Crystals that contain nickel, calculated formation energy and mean nearest-neighbour distance

Calculations with r2SCAN in VASP gave the formation energy and mean nearest-neighbour distance shown here. The set covers 16 crystals that contain nickel.

```
crystal             formation energy (eV/atom)  mean nearest-neighbour distance (Å)
Ni2CuAg3Sn2 (Pm)                          0.09                               2.6689
Ni2AuSi (Heusler)                        -0.08                               2.5348
TaNi3 (Fm-3m)                            -0.15                               2.5132
NiCuSe2 (P3m1)                           -0.20                               2.3361
Ni4Pt3SiGe3 (P3m1)                       -0.31                               2.4045
NiPtGe (Amm2)                            -0.33                               2.3829
NiSi2 (fluorite)                         -0.35                               2.3303
Ni2PtRu2Si10 (R3m)                       -0.35                               2.3686
Co2NiPdSi8 (C2/m)                        -0.36                               2.3006
ThNi2 (P6/mmm)                           -0.39                               2.5750
LiGa2Ni (Heusler)                        -0.39                               2.5290
Ni3IrSi8 (P4/mmm)                        -0.41                               2.3434
Hf2NiPt5Si8 (Pm)                         -0.51                               2.4505
TiAl8CoNi4 (P2/m)                        -0.56                               2.4338
Y3Al3Ni2Pd (P-6)                         -0.73                               2.6955
HfCoNiSi2 (C2/m)                         -0.73                               2.3526
```

In this set, the mean nearest-neighbour distance does not follow the formation energy. The mean nearest-neighbour distance spans from 2.3006 Å for Co2NiPdSi8 to 2.6955 Å for Y3Al3Ni2Pd.